# Minimum direct gap, ionisation energy and electron affinity of films that contain tellurium

For each of 18 films that contain tellurium, the minimum direct gap, ionisation energy and electron affinity were calculated using PBE as implemented in VASP, and the results are collected in the following table. Prior to these calculations, the geometries were optimised with PBEsol.

| crystal | crystal structure | film | minimum direct gap (eV) | ionisation energy (eV) | electron affinity (eV) |
|---|---|---|---|---|---|
| GeSn4Te2S3(010) | R3m | 8.3 Å | 0.967 | 4.55 | 3.7 |
| GeSnTeSe(010) | Cm | 8.4 Å | 0.741 | 4.47 | 4.0 |
| Zn6Te5Se(100) | C2 | 19.1 Å | 1.494 | 5.16 | 3.7 |
| SrZnTe2(110) | – | 9 Å, Zn at the surface | 0.197 | 5.67 | 5.5 |
| GePb4Te4Se(11-20) | R3m | 8.8 Å | 0.880 | 4.69 | 3.9 |
| Cd3TeSeS(11-20) | P3m1 | 6.5 Å | 1.573 | 5.52 | 3.9 |
| Sc2GeTe4(100) | I-4m2 | 11.7 Å | 0.744 | 4.78 | 4.3 |
| Ge2Sb2Te5(100) | P-1 | 10.2 Å | 0.444 | 4.45 | 4.3 |
| Pb6Te3Se2S(010) | C2/m | 19.9 Å | 0.483 | 4.59 | 4.2 |
| Sb4Te3Se3(110) | P-1 | 14.0 Å | 0.401 | 4.81 | 4.4 |
| SrPbTe2(110) | – | 9 Å, Pb at the surface | 1.011 | 5.01 | 4.2 |
| Pb2TeS(010) | C2/m | 11.0 Å | 0.325 | 4.44 | 4.2 |
| Cd2HgTe2Se(11-20) | P3m1 | 4.5 Å | 1.697 | 5.29 | 3.6 |
| NiPtTe2(11-20) | R3m | 3.9 Å | 0.232 | 4.98 | 4.8 |
| RbAuTe(001) | Pmma | 7.2 Å | 1.262 | 3.61 | 2.3 |
| SnPb4TeSe4(11-20) | R3m | 8.7 Å | 0.831 | 4.52 | 3.7 |
| CdHg2Te3(010) | Imm2 | 20.7 Å | 0.374 | 4.96 | 4.6 |
| LiAuTe4(010) | P2/c | 8.8 Å | 0.899 | 4.24 | 3.6 |

Across the table, the minimum direct gap is largest for Cd2HgTe2Se(11-20) (1.697 eV) and smallest for SrZnTe2(110) (0.197 eV). In most cases, a crystal whose electron affinity is larger has a minimum direct gap that is smaller. The trend does not hold for Cd3TeSeS(11-20) and LiAuTe4(010). The electron affinity is larger for Cd3TeSeS(11-20) (3.9 eV) than for LiAuTe4(010) (3.6 eV), but the minimum direct gap of Cd3TeSeS(11-20), 1.573 eV, is larger than the 0.899 eV of LiAuTe4(010). The 3 crystals that contain cadmium have a mean minimum direct gap of 1.215 eV, compared with 0.727 eV for the remainder.